Results for films that contain selenium: minimum direct gap and electron affinity

For 7 films that contain selenium, the minimum direct gap and electron affinity were calculated with rev-vdW-DF2 using VASP, and the results are given below. A prior relaxation with PBEsol provided the crystal structures for these calculations.

```
crystal,crystal structure,film,minimum direct gap (eV),electron affinity (eV)
Pb2SeS(11-20),R-3m,4.3 Å,1.74,3.40
ZnSe(110),zinc blende,10.0 Å,1.73,4.07
SnPbSeS(11-20),R3m,4.2 Å,1.40,3.59
ScInSe3(11-20),P6_3/mmc,8.6 Å,0.99,4.40
Ge3TeSeS(010),Cm,7.9 Å,0.90,4.26
TeSe5(100),C2,21.1 Å,0.58,5.18
Ge4Sn2Te3Se3(010),Cm,18.8 Å,0.44,4.31
```

The minimum direct gap ranges from 0.44 eV for Ge4Sn2Te3Se3(010) to 1.74 eV for Pb2SeS(11-20). Most crystals with a larger electron affinity show a smaller minimum direct gap, although the pattern is not strict. Against this tendency, ZnSe(110) combines a larger electron affinity than SnPbSeS(11-20) (4.07 eV against 3.59 eV) with a minimum direct gap that is larger (1.73 eV against 1.40 eV).